The table below lists the mean nearest-neighbour distance and elastic constant C12 of 8 crystals of two elements, calculated with PET-OMat-S in UPET.

```
crystal          mean nearest-neighbour distance (Å)  C12 (GPa)
WMo3 (P4/mmm)                                   2.74        201
CoRh (P-3m1)                                    2.51        138
ZrS2 (fluorite)                                 2.71         40
Si3Ge (P3m1)                                    2.38         44
LiH (rock salt)                                 2.00         16
ZrB (rock salt)                                 2.45         69
Zr10Al7 (P-31m)                                 2.84        140
MoSi2 (P6_222)                                  2.56         74
```

Sorting the table by elastic constant C12 shows the mean nearest-neighbour distance mostly increasing along with it. The trend has exceptions. CoRh has a higher elastic constant C12 than ZrS2 (138 GPa against 40 GPa), yet its mean nearest-neighbour distance, 2.51 Å, is smaller than that of ZrS2, 2.71 Å. The elastic constant C12 ranges from 16 GPa for LiH to 201 GPa for WMo3.